### Table of formation energy and elastic constant C12 for crystals of space group R-3m that contain oxygen

The values in this table are calculated formation energy and elastic constant C12 for 10 crystals of space group R-3m that contain oxygen, obtained with SevenNet-0 as implemented in SevenNet 0.13.0.

| crystal | formation energy (eV/atom) | C12 (GPa) |
|---|---|---|
| Na2Sn2O3 | −1.38 | 22 |
| TlAgO2 | −0.52 | 58 |
| K2Al2SO3 | −2.24 | 57 |
| KBiO2 | −1.36 | 36 |
| Mg2Ti3GaO8 | −2.69 | 116 |
| ErTaS2O2 | −1.93 | 203 |
| Sc3Zn2AlO8 | −2.84 | 110 |
| Ca2TeO | −2.01 | 53 |
| Pb2TeO | −0.57 | 72 |
| In2TeO | −0.46 | 111 |

Within this table, the elastic constant C12 does not follow the formation energy in any clear way. At −0.46 eV/atom, the formation energy of In2TeO is the highest in the table. The lowest is that of Sc3Zn2AlO8, at −2.84 eV/atom.